The table lists ionisation energy, layer spacing, mean nearest-neighbour distance and band gap for 17 sheets that contain bromine. All values were calculated with r2SCAN+D3(BJ) in VASP 6.6.1.

| crystal | form | ionisation energy (eV) | layer spacing (Å) | mean nearest-neighbour distance (Å) | band gap (eV) |
|---|---|---|---|---|---|
| Zn2PBr | 2 layers | 4.1 | 6.868 | 2.353 | 0.37 |
| La2GeBr2 | 3 layers | 4.9 | 9.939 | 3.075 | 0.65 |
| NbSeSBr2 | 2 layers | 5.7 | 6.489 | 2.459 | 1.35 |
| NbS2Br2 | 2 layers | 5.8 | 6.545 | 2.389 | 1.82 |
| CdGeBr6 | 2 layers | 7.2 | 6.160 | 2.532 | 1.82 |
| IrBr3 | 2 layers | 6.0 | 6.046 | 2.496 | 1.93 |
| AuBr | 4 layers | 5.5 | 6.322 | 2.477 | 1.94 |
| ZrBrN | 2 layers | 6.7 | 8.716 | 2.347 | 2.24 |
| BiBrO | 2 layers | 7.4 | 8.269 | 2.610 | 2.67 |
| Bi2BrClO2 | 2 layers | 7.5 | 7.927 | 2.584 | 2.81 |
| SbBr3 | 4 layers | 6.9 | 6.381 | 2.615 | 2.94 |
| ZrPbBr6 | 3 layers | 7.2 | 6.310 | 2.685 | 2.97 |
| BiBr3 | 2 layers | 7.4 | 6.465 | 2.877 | 3.25 |
| InBr3 | 2 layers | 7.6 | 6.383 | 2.692 | 3.36 |
| CdBr2 | turned 180°, Br over Cd | 7.6 | 6.340 | 2.788 | 3.72 |
| Cd3Br4Cl2 | 2 layers | 7.7 | 6.246 | 2.710 | 3.86 |
| Mg4I5Br3 | 2 layers | 6.8 | 6.784 | 2.780 | 4.34 |

Where the ionisation energy is higher, the band gap is mostly larger too. An exception: Bi2BrClO2 has a higher ionisation energy than Mg4I5Br3 (7.5 eV against 6.8 eV), yet its band gap of 2.81 eV is smaller than the 4.34 eV of Mg4I5Br3. The ionisation energy is 6.7 eV for ZrBrN and 6.8 eV for Mg4I5Br3, almost equal. The band gap, however, is 2.24 eV and 4.34 eV.